In this table you will find 12 crystals that contain nitrogen. I computed their minimum direct gaps with WC, running FLEUR. I should add that the structures themselves were relaxed earlier with PBEsol, not with the method used for these values. The column with the mean atomic mass needs no calculation, since the formula already fixes it.

```
crystal    structure  mean atomic mass (u)  minimum direct gap (eV)
Al2GaN3         P3m1                 27.62                     2.94
GaAlN2          P3m1                 31.18                     2.82
Sc2GaN3         Immm                 33.61                     1.66
AlGa2N3         P3m1                 34.74                     2.28
SiGe5N8         R-3m                 35.95                     2.12
InAlN2            Cm                 42.45                     1.18
InAlN2           R3m                 42.45                     0.82
Sc3In2N5      I4/mmm                 43.45                     0.30
ScGaInN3        Imm2                 45.25                     1.40
YSc2In3N6       P3m1                 50.61                     1.54
GaInN2          R-3m                 53.14                     0.60
TaN           I4_1md                 97.48                     0.84
```

I find the largest minimum direct gap for Al2GaN3, at 2.94 eV, and the smallest for Sc3In2N5, at 0.30 eV. If I compare two crystals from the table, the one with the higher mean atomic mass more often than not has the smaller minimum direct gap.

I would point to YSc2In3N6 and InAlN2 (R3m) as a case that goes against this. Although YSc2In3N6 has the higher mean atomic mass (50.61 u, compared with 42.45 u), its minimum direct gap (1.54 eV) is larger than that of InAlN2 (R3m) (0.82 eV). Another exception I want to point out is TaN against Sc3In2N5: TaN has the higher mean atomic mass (97.48 u versus 43.45 u), but its minimum direct gap of 0.84 eV is larger than the 0.30 eV of Sc3In2N5. The mean minimum direct gap is 0.97 eV for the 6 crystals that contain indium and 2.11 eV for all others.